Results for point defects in crystals that contain lead: maximum shift of a host atom, outward shift of the neighbours and maximum gap near the Fermi level

For 18 point defects in crystals that contain lead, the maximum shift of a host atom, outward shift of the neighbours and maximum gap near the Fermi level were calculated with PBE, using VASP. The values are collected below.

\begin{tabular}{lrrrrr}
\hline
crystal & crystal structure & defect & max. shift of a host atom (Å) & mean outward shift of neighbours (Å) & max. gap near the Fermi level (eV) \\
\hline
Pb2SeS & R-3m & S-on-Se antisite, cell of 28 atoms & 0.06 & -0.056 & 0.48 \\
SnPbTeS & R3m & S vacancy, cell of 27 atoms & 0.10 & -0.044 & 0.29 \\
Pb5TeS4 & R-3m & S-on-Pb antisite (site 2 of 3), cell of 30 atoms & 0.54 & -0.031 & 0.61 \\
TiSnPb2O6 & Pmm2 & Sn-on-Pb antisite, cell of 30 atoms & 0.23 & 0.032 & 1.71 \\
TaAlPb2O6 & P4/mmm & O vacancy (next to 2 Ta), cell of 29 atoms & 0.11 & 0.037 & 1.04 \\
Pb3Te2Se & P-3m1 & Pb vacancy (next to 3 Se and 3 Te), cell of 23 atoms & 0.21 & 0.053 & 0.72 \\
CdPbSeS & R3m & Se-on-S antisite, cell of 28 atoms & 0.08 & 0.060 & 0.64 \\
SnPbTeSe & R3m & Sn vacancy, cell of 27 atoms & 0.16 & 0.060 & 0.49 \\
Pb2TeSe & R-3m & Te-on-Se antisite, cell of 32 atoms & 0.10 & 0.091 & 0.58 \\
PbTiO3 & P4mm & Pb vacancy, +0.5\% biaxial strain in the (001) plane, cell of 29 atoms & 0.24 & 0.101 & 2.09 \\
PbS & I4/mmm & Pb vacancy, +2.25\% biaxial strain in the (001) plane, cell of 31 atoms & 0.14 & 0.107 & 0.56 \\
MgPb3Se4 & R-3m & Mg vacancy, cell of 31 atoms & 0.16 & 0.132 & 0.34 \\
Pb5SeS4 & C2/m & Pb vacancy (next to 5 S and 1 Se), cell of 29 atoms & 0.21 & 0.148 & 0.75 \\
TiPbSO2 & P4mm & S vacancy, cell of 29 atoms & 0.20 & 0.201 & 0.70 \\
NbAlPb2O6 & P4/mmm & O vacancy (next to 2 Al), cell of 29 atoms & 0.26 & 0.253 & 1.25 \\
Mg2PbS3O12 & P6\_3/m & Mg vacancy, cell of 35 atoms & 0.93 & 0.485 & 4.13 \\
ZrTiPb2O6 & P4mm & O vacancy (next to 1 Ti), cell of 29 atoms & 0.76 & 0.510 & 1.35 \\
ZrTi2Pb3O9 & P4mm & Ti vacancy (site 2 of 2), cell of 29 atoms & 1.33 & 0.583 & 0.72 \\
\hline
\end{tabular}

Crystals with a larger maximum shift of a host atom mostly have a larger maximum gap near the Fermi level as well, though not in every case. Compare the S-on-Pb antisite in Pb5TeS4 and the O vacancy in TaAlPb2O6: the maximum shift of a host atom is 0.54 Å for the S-on-Pb antisite in Pb5TeS4 and 0.11 Å for the O vacancy in TaAlPb2O6, while the maximum gap near the Fermi level is 0.61 eV and 1.04 eV. So here the larger maximum shift of a host atom goes with the smaller maximum gap near the Fermi level. Split by whether they contain oxygen, the crystals give mean maximum gaps near the Fermi level of 1.62 eV (the 8 that do) and 0.55 eV (the rest).